# Table of effective hole mass and effective electron mass for sheets that contain selenium

Values of effective hole mass and effective electron mass for 9 sheets that contain selenium. They were calculated in the unnamed plane-wave code with r2SCAN+D3(BJ).

```
crystal,form,hole mass (mₑ),electron mass (mₑ)
Bi3SbTe3Se3,2 layers,0.398,0.115
WMoSe2S2,2 layers,1.187,0.420
WMoSe3S,3 layers,1.098,0.448
SiSeS,2 layers,0.402,0.258
InSe,3 layers,3.096,0.164
Hg3AsSe3SI,3 layers,0.519,0.256
Bi2Sb2Te5Se,2 layers,0.605,0.109
Al2Se5,2 layers,0.751,0.292
Zr2HfSe6,2 layers,0.203,0.408
```

Sorting by effective electron mass does not put the effective hole mass in any clear order.